A table of surface energy and minimum direct gap for films with (100) faces

What follows is a table of 10 films with (100) faces together with their surface energy and minimum direct gap. The values are not measured but calculated, using r2SCAN as implemented in VASP.

| crystal | crystal structure | film | surface energy (J/m²) | minimum direct gap (eV) |
|---|---|---|---|---|
| HfO2(100) | Pca2_1 | 7.8 Å | 1.542 | 4.6 |
| BaZrO3(100) | I4/mcm | 9.0 Å | 1.341 | 4.2 |
| WO3(100) | P4/ncc | 5.2 Å | 0.972 | 3.3 |
| In5Sb2P3(100) | Imm2 | 6.5 Å | 0.591 | 0.9 |
| In3SbAsP(100) | Imm2 | 8.7 Å | 0.524 | 0.9 |
| GaInAs2(100) | Pmn2_1 | 12.4 Å | 0.505 | 1.2 |
| AlGa2Sb3(100) | Imm2 | 4.3 Å | 0.488 | 1.6 |
| GaIn2Sb3(100) | Imm2 | 9.0 Å | 0.459 | 1.0 |
| Cd3SeS2(100) | Imm2 | 10.4 Å | 0.423 | 1.9 |
| KHF2(100) | I4/mcm | 8.2 Å | 0.296 | 7.8 |

Of the crystals listed, HfO2(100) has the highest surface energy, 1.542 J/m², and KHF2(100) the lowest, at 0.296 J/m². As far as this set of crystals is concerned, the surface energy gives no clear indication of the minimum direct gap. The 3 crystals that contain oxygen have a mean surface energy of 1.285 J/m², whereas the others average 0.469 J/m².